# Electron affinity, band gap and ionisation energy across films that contain zinc

So what we're looking at is electron affinity, band gap and ionisation energy for 11 films that contain zinc, all calculated with PBE in CP2K 2026.2. Just so it's clear, the relaxation of the structures was done earlier, with LDA.

```
crystal,crystal structure,film,electron affinity (eV),band gap (eV),ionisation energy (eV)
ScZnAlO4(11-20),R3m,6.4 Å,2.69,3.3,6.017
TiZnMoO6(010),Cm,3.7 Å,4.52,2.9,7.385
ZnS(11-20),R3m,7.5 Å,3.30,2.8,6.102
Zn5Se2S3(11-20),R3m,7.6 Å,3.41,2.5,5.878
MgZnO2(010),Cm,6.5 Å,3.50,2.2,5.674
Zn3Cd2Se2S3(11-20),R3m,7.9 Å,3.86,2.1,5.947
ZnSe(110),zinc blende,5.9 Å,3.65,1.9,5.550
MgZn2O3(11-20),P3m1,6.4 Å,3.77,1.9,5.657
ZnCdTeSe(11-20),R3m,8.4 Å,3.74,1.6,5.345
CaZn2Sb2(11-20),P-3m1,4.4 Å,3.28,1.3,4.572
ZnGeAs2(110),I-42d,7.9 Å,4.51,0.4,4.879
```

Among these crystals, ScZnAlO4(11-20) has the largest band gap, 3.3 eV, while ZnGeAs2(110) has the smallest, 0.4 eV. There's a tendency here. Where the ionisation energy is higher, the band gap is usually larger as well. Against the trend, TiZnMoO6(010) has a higher ionisation energy than ScZnAlO4(11-20), 7.385 eV against 6.017 eV, and a band gap that is smaller, 2.9 eV against 3.3 eV. Averaged over the 4 crystals that contain oxygen, the band gap is 2.6 eV, while the others come to 1.8 eV.